For 9 crystals of two elements, the density of states near the Fermi level and maximum zone-centre phonon frequency without LO shift were computed with PBE in GPAW 26.7.0. The table shows them.

| crystal | DOS within 0.2 eV of the Fermi level (states/eV per atom) | max. phonon at Γ, no LO shift (cm⁻¹) |
|---|---|---|
| TaC (P6_3mc) | 0.36 | 644.6 |
| Al3Rh (Cu3Au type) | 0.33 | 354.0 |
| ZrSi (rock salt) | 0.25 | 348.2 |
| Al5Co (P4/mmm) | 0.43 | 319.3 |
| AlGa (P4/mmm) | 0.39 | 235.2 |
| AlPt (CsCl type) | 0.34 | 211.4 |
| HfV (WC type) | 1.39 | 198.1 |
| TaW (Cmme) | 0.71 | 194.2 |
| SrTl (CsCl type) | 0.59 | 86.0 |

On the whole, the density of states near the Fermi level is lower where the maximum zone-centre phonon frequency without LO shift is higher. Compare TaC with ZrSi: maximum zone-centre phonon frequency without LO shift 644.6 cm⁻¹ against 348.2 cm⁻¹, density of states near the Fermi level 0.36 states/eV per atom against 0.25 states/eV per atom. The maximum zone-centre phonon frequency without LO shift of TaC is higher, and still its density of states near the Fermi level is higher. The same kind of exception occurs for Al5Co and AlPt. Although Al5Co has the higher maximum zone-centre phonon frequency without LO shift of the two (319.3 cm⁻¹ against 211.4 cm⁻¹), its density of states near the Fermi level is higher: 0.43 states/eV per atom against 0.34 states/eV per atom. The density of states near the Fermi level ranges from 0.25 states/eV per atom for ZrSi to 1.39 states/eV per atom for HfV.